### Calculated mean nearest-neighbour distance, density of states near the Fermi level and work function of films with (110) faces

The table below lists the mean nearest-neighbour distance, density of states near the Fermi level and work function of 13 films with (110) faces, as calculated with PBEsol in GPAW.

```
crystal          crystal structure                     film  mean nearest-neighbour distance (Å)  DOS within 0.2 eV of the Fermi level (states/eV per atom)  work function (eV)
Sr2Ca5(110)                      –  14 Å, Sr at the surface                               3.8202                                                        1.4               2.625
CuSn4(110)                    Ccce                    5.5 Å                               2.6601                                                        0.4               4.349
NbW(110)                      Cmme                    9.2 Å                               2.6346                                                        1.0               4.049
Zr4Zn2PdPt(110)                  –  10 Å, Pt at the surface                               2.7893                                                        1.2               4.355
Ti2ZnSi(110)                  Pmmm                    8.9 Å                               2.6187                                                        1.0               4.578
Re2W5(110)                    C2/m                    8.6 Å                               2.6033                                                        0.9               4.756
AlGaIrRu(110)                 P4mm                    4.2 Å                               2.5425                                                        1.1               4.798
PbBi(110)                   P4/mmm                    7.3 Å                               3.3677                                                        0.6               4.009
TiTaSi4(110)                  C2/m                    6.8 Å                               2.4749                                                        0.7               3.718
CoPtSiGe(110)                 P4mm                    7.0 Å                               2.3487                                                        0.7               4.957
LiBi(110)                   P4/mmm                   14.2 Å                               3.0750                                                        0.4               3.900
TaW3(110)                    Fm-3m                    9.0 Å                               2.6836                                                        0.7               4.802
Au(110)                        fcc                   17.3 Å                               2.8550                                                        0.3               5.106
```

In this table, the work function and the density of states near the Fermi level show no clear relation to each other. With work functions of 4.349 eV and 4.355 eV, CuSn4(110) and Zr4Zn2PdPt(110) are almost alike in this respect, yet the density of states near the Fermi level is 0.4 states/eV per atom for the one and 1.2 states/eV per atom for the other.